**Record of effective electron mass and effective hole mass for crystals that contain aluminium**

Runs in Quantum ESPRESSO with PBEsol gave the effective electron mass and effective hole mass of the 18 crystals that contain aluminium listed in the table.

| crystal | electron mass (mₑ) | hole mass (mₑ) |
|---|---|---|
| AlIn3As2P2 (Fmm2) | 0.049 | 0.1 |
| AlGaIn4P6 (P1) | 0.089 | 0.2 |
| Al2In2SbP3 (Amm2) | 0.116 | 0.2 |
| Al2GaInP4 (P-42m) | 0.195 | 0.3 |
| Sc2AlN3 (Cm) | 0.573 | 0.4 |
| Ga3AlN4 (Amm2) | 0.197 | 0.4 |
| Sc2AlIn3N6 (Pmm2) | 0.142 | 0.5 |
| Al5GaN6 (Amm2) | 0.303 | 0.5 |
| YAl3N4 (C2/m) | 0.426 | 0.5 |
| ScAlO3 (cubic perovskite) | 0.593 | 0.6 |
| LaAlPbO4 (I4mm) | 0.533 | 0.6 |
| AlN (NiAs type) | 0.439 | 0.7 |
| Al3InN4 (Pm) | 0.245 | 0.7 |
| Sc5AlIn2N8 (P2) | 0.457 | 0.7 |
| YAlGa2N4 (P3m1) | 0.222 | 0.9 |
| YScAl2O6 (R3) | 0.694 | 1.0 |
| YSc3Al2O9 (P3m1) | 1.244 | 2.1 |
| ScAl2GaO6 (Cm) | 0.430 | 5.3 |

The largest effective electron mass in the table was found for YSc3Al2O9, at 1.244 mₑ. The smallest effective electron mass was that of AlIn3As2P2, at 0.049 mₑ. A larger effective hole mass tended to go with a larger effective electron mass in this table.

One case ran the other way: YAlGa2N4, with the larger effective hole mass (0.9 mₑ against 0.4 mₑ for Sc2AlN3), had an effective electron mass of 0.222 mₑ, smaller than the 0.573 mₑ of Sc2AlN3. For the 5 crystals that contain oxygen, the mean effective electron mass came to 0.699 mₑ. For the remaining crystals it came to 0.266 mₑ.